The density of states near the Fermi level, surface energy and mean nearest-neighbour distance of 11 films with (11-20) faces were determined by r2SCAN calculations in the unnamed code and are presented below.

```
crystal           crystal structure    film  DOS within 0.2 eV of the Fermi level (states/eV per atom)  surface energy (J/m²)  mean nearest-neighbour distance (Å)
TiB2(11-20)                  P6/mmm  10.6 Å                                                       0.43                    4.2                                 1.94
TaN(11-20)                  WC type   4.4 Å                                                       1.01                    3.5                                 2.11
Ti2CN(11-20)                   R-3m   6.0 Å                                                       0.56                    3.4                                 2.00
TiTaCN(11-20)                   R3m   7.7 Å                                                       0.38                    3.2                                 2.07
Zr3NbC2N2(11-20)               R-3m   6.4 Å                                                       0.45                    3.1                                 2.14
TiCrC2(11-20)                  R-3m   7.3 Å                                                       0.55                    3.0                                 1.97
Ta2AsP(11-20)                 P-6m2   8.3 Å                                                       0.35                    2.4                                 2.51
MoSiC2(11-20)                P6_3mc   7.8 Å                                                       0.43                    2.0                                 1.88
CaSiGe(11-20)                   R3m   7.8 Å                                                       0.32                    1.0                                 2.58
SrAlGe(11-20)                 P-6m2   8.6 Å                                                       0.45                    0.9                                 2.76
BaPdAs(11-20)                 P-6m2  10.8 Å                                                       0.75                    0.9                                 2.75
```

A comparison of the surface energy with the density of states near the Fermi level yields no discernible pattern across this set. Among the crystals considered, TaN(11-20) has the highest density of states near the Fermi level (1.01 states/eV per atom), while CaSiGe(11-20) has the lowest (0.32 states/eV per atom).